The numbers below are calculated, not measured: mean nearest-neighbour distance and density for 8 crystals that contain hafnium, obtained with LDA in the unnamed plane-wave code.

| crystal | structure | mean nearest-neighbour distance (Å) | density (g/cm³) |
|---|---|---|---|
| ThHfSi2O8 | I-4m2 | 1.73 | 7.00 |
| HfSnO4 | F-43m | 1.91 | 3.47 |
| HfO2 | P3_121 | 1.93 | 4.89 |
| ZrHf3O8 | Cmmm | 2.07 | 8.53 |
| BaSrHf2O6 | Pmc2_1 | 2.17 | 8.28 |
| HfWCN | Pmn2_1 | 2.17 | 14.87 |
| HfN | rock salt | 2.23 | 14.34 |
| HfNi5 | F-43m | 2.42 | 11.33 |

As a rough rule, crystals with a higher density here also tend to have a larger mean nearest-neighbour distance, though not in every case. Compare HfWCN with HfNi5. Although HfWCN has the higher density, 14.87 g/cm³ against 11.33 g/cm³, its mean nearest-neighbour distance of 2.17 Å is smaller than that of HfNi5, 2.42 Å.

Averaged over the 5 crystals that contain oxygen, the density comes to 6.43 g/cm³, compared with 13.51 g/cm³ for the remaining ones. If you sort by density, HfWCN comes out on top with 14.87 g/cm³ and HfSnO4 at the bottom with 3.47 g/cm³.